## Table of change in volume per atom and maximum gap near the Fermi level, oxygen-doped crystals

Listed here are 13 oxygen-doped crystals together with their change in volume per atom and maximum gap near the Fermi level, each calculated with PBEsol in VASP 6.6.1.

```
crystal   crystal structure                                                                defect  change in volume (%)  max. gap near the Fermi level (eV)
Ge3N4                  P31c                                             O-doped, cell of 28 atoms                   1.9                                1.63
Ge3Sn3N8                P-6                                             O-doped, cell of 28 atoms                   1.2                                0.36
Y2GaN3                 P3m1                                             O-doped, cell of 24 atoms                   0.6                                0.74
SrF2                   Pnma                                             O-doped, cell of 24 atoms                   0.4                                5.04
Sc2InN3                Immm    O-doped, +2.4% biaxial strain in the (001) plane, cell of 30 atoms                   0.2                                1.22
BN                   Cmc2_1  O-doped, +1.6% biaxial strain in the (11-20) plane, cell of 32 atoms                   0.1                                3.76
BeSiN2                I-42d                                             O-doped, cell of 32 atoms                   0.0                                3.10
Sc3Ga2N5               C2/m                                             O-doped, cell of 30 atoms                  -0.1                                0.85
Sc3Al2N5               R-3m                                             O-doped, cell of 40 atoms                  -0.2                                0.48
Sc3AlN4                Cmmm                                             O-doped, cell of 32 atoms                  -0.3                                0.26
SiC3                    R3m  O-doped, −0.75% biaxial strain in the (0001) plane, cell of 28 atoms                  -0.7                                0.43
KCl               CsCl type                                             O-doped, cell of 32 atoms                  -1.7                                3.82
Al6P5N                 P31m                                             O-doped, cell of 36 atoms                  -2.0                                1.30
```

The change in volume per atom ranges from -2.0 % for O-doped Al6P5N to 1.9 % for O-doped Ge3N4. The maximum gap near the Fermi level and the change in volume per atom do not appear to be related in any clear way here. A similar maximum gap near the Fermi level does not imply a similar change in volume per atom: O-doped BN (3.76 eV) and O-doped KCl (3.82 eV) have values of the change in volume per atom of 0.1 % and -1.7 %.